Calculated mean nearest-neighbour distance and density of states near the Fermi level of crystals of space group P-43m

Calculated values of the mean nearest-neighbour distance and density of states near the Fermi level are reported here for 14 crystals of space group P-43m. All calculations used r2SCAN as implemented in VASP 6.6.1.

| crystal | mean nearest-neighbour distance (Å) | DOS within 0.2 eV of the Fermi level (states/eV per atom) |
|---|---|---|
| Si7C | 2.13 | 0.035 |
| Si3Sb4 | 2.63 | 0.098 |
| Ge4SnPb3 | 2.71 | 0.108 |
| GePb7 | 2.87 | 0.246 |
| Cu3PSe4 | 2.35 | 0.304 |
| Cu3AsSe4 | 2.39 | 0.361 |
| Mg3Cu3Sb4 | 2.67 | 0.414 |
| Cu4SnP4 | 2.31 | 0.463 |
| Mg3Cu3As4 | 2.50 | 0.470 |
| Mg3Cu3P4 | 2.41 | 0.502 |
| Cu3BiS4 | 2.33 | 0.590 |
| Nb2Cd3As4 | 2.58 | 0.667 |
| Cu4SnN4 | 2.03 | 0.684 |
| Nb2Cd3Bi4 | 2.81 | 0.786 |

- Within this set, the mean nearest-neighbour distance shows no consistent dependence on the density of states near the Fermi level.
- The group series Mg3Cu3P4 0.502 states/eV per atom, Mg3Cu3As4 0.470 states/eV per atom, Mg3Cu3Sb4 0.414 states/eV per atom shows a steady decrease in density of states near the Fermi level from each member to the next.
- The density of states near the Fermi level ranges from 0.035 states/eV per atom for Si7C to 0.786 states/eV per atom for Nb2Cd3Bi4.